# Crystals of four elements compared by mean nearest-neighbour distance and effective hole mass

We calculated the mean nearest-neighbour distance and effective hole mass of 11 crystals of four elements with revPBE in SIESTA, and the table summarizes the results.

| crystal | mean nearest-neighbour distance (Å) | hole mass (mₑ) |
|---|---|---|
| LuTa2AlO8 (P2) | 1.9558 | 1.9 |
| Ti2SnPbO6 (P4/mmm) | 2.1489 | 0.4 |
| CdSnSeS (Pmm2) | 2.7182 | 0.7 |
| Sc4AlGaN6 (Cm) | 2.0122 | 0.5 |
| Ga2InAsP2 (Imm2) | 2.4841 | 0.1 |
| Sc2GaInO6 (Cm) | 1.9832 | 4.4 |
| BaTi3Pb2O9 (Cmmm) | 2.1675 | 0.7 |
| Cd4Pb2TeS5 (P3m1) | 2.6870 | 1.3 |
| BaTi3Pb2O9 (P3m1) | 2.0275 | 1.6 |
| Li2NbVO6 (R3) | 1.8656 | 2.1 |
| ScAlGa2N4 (P-42m) | 1.9703 | 1.7 |

CdSnSeS has the largest mean nearest-neighbour distance in the table (2.7182 Å), and Li2NbVO6 the smallest (1.8656 Å). The effective hole mass and the mean nearest-neighbour distance tend to move in opposite directions here: a larger effective hole mass usually comes with a smaller mean nearest-neighbour distance. The trend does not hold for Cd4Pb2TeS5 and Ti2SnPbO6. The effective hole mass is 1.3 mₑ for Cd4Pb2TeS5 and 0.4 mₑ for Ti2SnPbO6, while the mean nearest-neighbour distance is 2.6870 Å and 2.1489 Å respectively, so the mean nearest-neighbour distance of Cd4Pb2TeS5 is larger.